Here are 11 crystals of space group P3m1 with their maximum zone-centre phonon frequency without LO shift and mean nearest-neighbour distance, all calculated with SevenNet-0 in SevenNet.

| crystal | max. phonon at Γ, no LO shift (cm⁻¹) | mean nearest-neighbour distance (Å) |
|---|---|---|
| CuAg2Sn | 168.6 | 2.78 |
| NiPtAsI | 226.9 | 2.56 |
| NiPtRu2 | 261.4 | 2.59 |
| Al2In4Sb5P | 309.1 | 2.72 |
| KAlTe2 | 335.2 | 2.77 |
| MgCdCu2O4 | 464.1 | 2.02 |
| GeSnCO | 514.5 | 2.12 |
| Be3HgSe2S2 | 598.7 | 2.20 |
| AlGaAsN | 600.5 | 2.05 |
| Cr2Mo4CN5 | 606.6 | 2.13 |
| Si5Ge2PbC4 | 829.6 | 2.01 |

The mean nearest-neighbour distance is largest for CuAg2Sn, at 2.78 Å, and smallest for Si5Ge2PbC4, at 2.01 Å. On the whole, the mean nearest-neighbour distance falls as the maximum zone-centre phonon frequency without LO shift rises: where the maximum zone-centre phonon frequency without LO shift is higher, the mean nearest-neighbour distance tends to be smaller. Compare KAlTe2 with NiPtAsI. The maximum zone-centre phonon frequency without LO shift is 335.2 cm⁻¹ for KAlTe2 and 226.9 cm⁻¹ for NiPtAsI. The mean nearest-neighbour distance is 2.77 Å and 2.56 Å. So KAlTe2 has the higher maximum zone-centre phonon frequency without LO shift and yet the larger mean nearest-neighbour distance.